Computed maximum atomic spin moment, volume per atom and band gap across crystals that contain oxygen

This table summarizes maximum atomic spin moment, volume per atom and band gap of 10 crystals that contain oxygen, as computed at the PBE level with Quantum ESPRESSO 7.5. Compared with measurements, PBE usually gives band gaps that are too small.

| crystal | max. spin moment of an atom (μB) | volume per atom (Å³) | band gap (eV) |
|---|---|---|---|
| NiAg2O2 (R-3m) | 0.5 | 12.37 | 0.0 |
| Ti3VO8 (C222) | 0.7 | 11.49 | 0.0 |
| HfVO4 (P-4m2) | 0.9 | 10.47 | 0.0 |
| Ba2LaIrO6 (Fm-3m) | 0.9 | 16.17 | 0.0 |
| V3O4 (Fd-3m) | 1.5 | 10.73 | 0.0 |
| Li3FeNi3O8 (R-3m) | 1.5 | 9.14 | 0.0 |
| La2VCrO6 (P4/mmm) | 2.3 | 11.94 | 0.0 |
| Ba2CoReO6 (Fm-3m) | 2.3 | 13.49 | 0.0 |
| La2MnNiO6 (Fm-3m) | 2.6 | 11.61 | 0.5 |
| NbFeO4 (I-4m2) | 3.8 | 12.77 | 0.0 |

The tabulated values show no consistent link between volume per atom and maximum atomic spin moment. Despite similar volumes per atom, 11.49 Å³ for Ti3VO8 and 11.61 Å³ for La2MnNiO6, their maximum atomic spin moments differ clearly: 0.7 μB against 2.6 μB. With 16.17 Å³, the volume per atom of Ba2LaIrO6 is the largest in the set. At the other end, Li3FeNi3O8 has 9.14 Å³. Among the 3 crystals that contain lanthanum, the mean volume per atom is 13.24 Å³. For all others it is 11.49 Å³.